**Comparing substitution energy, maximum gap near the Fermi level and distance to the site's neighbours across point defects in crystals that contain tellurium**

The table below lists the substitution energy, maximum gap near the Fermi level and distance to the site's neighbours of 10 point defects in crystals that contain tellurium, and every value in it was calculated with PBEsol in the unnamed code.

```
crystal,crystal structure,defect,substitution energy (eV),max. gap near the Fermi level (eV),mean distance to neighbours (Å)
BiSb3Te6,–,"I-doped, sheet, cell of 30 atoms",-0.17,0.290,3.2695
Cd4Te3Se,Pm,"Al-doped, cell of 32 atoms",0.66,0.349,2.5821
In2Bi2Sb2Te9,–,"Mg-doped, sheet, cell of 30 atoms",-0.64,0.360,2.9844
MgHgTeSe,R3m,"P-doped, cell of 28 atoms",1.77,0.371,2.4738
Fe2TeSO8F2,C2,"Mg-doped, cell of 28 atoms",-2.88,0.517,2.0415
PbTe,rock salt,"Zn-doped, cell of 32 atoms",0.73,0.588,3.1451
BaYAgTe3,Cmcm,"Cs-doped, cell of 36 atoms",2.09,0.611,3.6921
MgZn2Te3,Imm2,"Bi-doped, cell of 30 atoms",2.06,0.823,3.0941
ZnTe,zinc blende,"W-doped, cell of 32 atoms",4.78,1.095,2.6025
InTe,–,"Hg-doped, sheet, cell of 36 atoms",1.00,1.185,2.7984
```

Reading down the column, we find that the maximum gap near the Fermi level is largest for Hg-doped InTe, at 1.185 eV, and smallest for I-doped BiSb3Te6, at 0.290 eV. The maximum gap near the Fermi level and the substitution energy generally go up together here: where the maximum gap near the Fermi level is larger, the substitution energy is usually higher too. The comparison of Mg-doped Fe2TeSO8F2 with Al-doped Cd4Te3Se goes against the trend. Although Mg-doped Fe2TeSO8F2 has the larger maximum gap near the Fermi level of the two, 0.517 eV rather than 0.349 eV, its substitution energy is lower: −2.88 eV against 0.66 eV. The defect energies shown are for neutral defects, with atoms exchanged with the pure elements.